The table below gathers 7 point defects in crystals that contain chlorine and gives their substitution energy, gap between filled and empty levels and distance to the site's neighbours, all calculated with PBE in the unnamed code.

| crystal | crystal structure | defect | substitution energy (eV) | gap between filled and empty levels (eV) | mean distance to neighbours (Å) |
|---|---|---|---|---|---|
| Ti2Br3Cl3 | – | Pb-doped, sheet, cell of 32 atoms | 1.45 | 0.0 | 2.92 |
| Na3ScCl6 | P2_1/c | In-doped, cell of 40 atoms | 4.12 | 3.8 | 2.56 |
| BaSrCa2N2Cl2 | R3m | S-doped, cell of 32 atoms | 1.51 | 0.0 | 2.95 |
| Hg3S2Cl2 | I2_13 | Se-doped, cell of 28 atoms | -0.12 | 1.9 | 2.55 |
| CsCaCl3 | Cmmm | Bi-doped, −1.5% biaxial strain in the (110) plane, cell of 30 atoms | 6.04 | 0.8 | 2.88 |
| Ag3Br2Cl | P-3m1 | Hg-doped, cell of 24 atoms | 0.52 | 0.0 | 3.03 |
| LiAgCl2 | C2/m | Na-doped, cell of 32 atoms | -0.04 | 2.0 | 2.80 |

Although In-doped Na3ScCl6 and Se-doped Hg3S2Cl2 share almost the same distance to the site's neighbours, namely 2.56 Å and 2.55 Å, they differ markedly in gap between filled and empty levels, with 3.8 eV and 1.9 eV. Broadly speaking, a larger distance to the site's neighbours goes hand in hand with a smaller gap between filled and empty levels in this table. The comparison between In-doped Na3ScCl6 and Se-doped Hg3S2Cl2 breaks the pattern. The distance to the site's neighbours is 2.56 Å for In-doped Na3ScCl6 and 2.55 Å for Se-doped Hg3S2Cl2, but the gap between filled and empty levels of In-doped Na3ScCl6, 3.8 eV, is larger than the 1.9 eV found for Se-doped Hg3S2Cl2. The defect energies assume neutral defects and atoms that are exchanged with the pure elements.